The table below lists the mean nearest-neighbour distance and work function of 8 sheets that contain titanium, calculated with PBEsol in the unnamed code.

| crystal | mean nearest-neighbour distance (Å) | work function (eV) |
|---|---|---|
| Ti2W2MoS10 | 2.39 | 6.031 |
| TiVPbS6 | 2.35 | 6.014 |
| TiTeSe | 2.61 | 5.215 |
| ZrTiTe2Se2 | 2.65 | 5.046 |
| HfTiTe2SeS | 2.59 | 5.021 |
| ZrTiTe4 | 2.78 | 4.909 |
| HfTiTe4 | 2.78 | 4.818 |
| TiPS3 | 2.14 | 4.264 |

In this set, knowing the mean nearest-neighbour distance of a crystal says little about its work function. Of all entries, Ti2W2MoS10 has the largest work function at 6.031 eV, while TiPS3 has the smallest at 4.264 eV.